This table contains calculated density, volume per atom and density of states near the Fermi level for 14 crystals that contain rhodium. Method: LDA. Code: Quantum ESPRESSO 7.5.

\begin{tabular}{lrrr}
\hline
crystal & density (g/cm³) & volume per atom (Å³) & DOS within 0.2 eV of the Fermi level (states/eV per atom) \\
\hline
Al2Rh (P4/mmm) & 5.4 & 16.20 & 0.407 \\
SrRhAs (P6\_3/mmc) & 6.7 & 21.89 & 0.900 \\
Al2NiRh (P4/mmm) & 7.4 & 12.17 & 0.402 \\
Fe3RhN (Pm-3m) & 9.2 & 10.24 & 1.273 \\
Al3NiPtRh (P4mm) & 9.5 & 12.76 & 0.340 \\
BaRh2 (cubic Laves) & 9.9 & 19.14 & 1.334 \\
Al3PtRhRu (P4mm) & 10.1 & 13.18 & 0.235 \\
TiInRh2 (Heusler) & 10.3 & 14.87 & 0.912 \\
Ag4HgRh2Si (R3m) & 11.8 & 15.27 & 0.506 \\
Rh5Mo (Cm) & 12.5 & 13.52 & 1.068 \\
RhRu (P-3m1) & 12.8 & 13.20 & 0.964 \\
RhRu3 (P-6m2) & 12.8 & 13.13 & 0.812 \\
RhPb (P6/mmm) & 12.9 & 20.02 & 0.355 \\
Pt3Rh (P4/mmm) & 19.9 & 14.37 & 1.847 \\
\hline
\end{tabular}

Pt3Rh has the highest density of states near the Fermi level in the table, 1.847 states/eV per atom. The lowest is that of Al3PtRhRu, 0.235 states/eV per atom. The data show no systematic dependence of density of states near the Fermi level on density. Although Al3PtRhRu and TiInRh2 nearly agree in density, at 10.1 g/cm³ and 10.3 g/cm³, their values of density of states near the Fermi level are distinct: 0.235 states/eV per atom and 0.912 states/eV per atom. The 4 crystals that contain aluminium have a mean density of states near the Fermi level of 0.346 states/eV per atom, the remaining ones 0.997 states/eV per atom.

The volumes obtained with LDA usually fall slightly below measured volumes, which makes the densities slightly too high.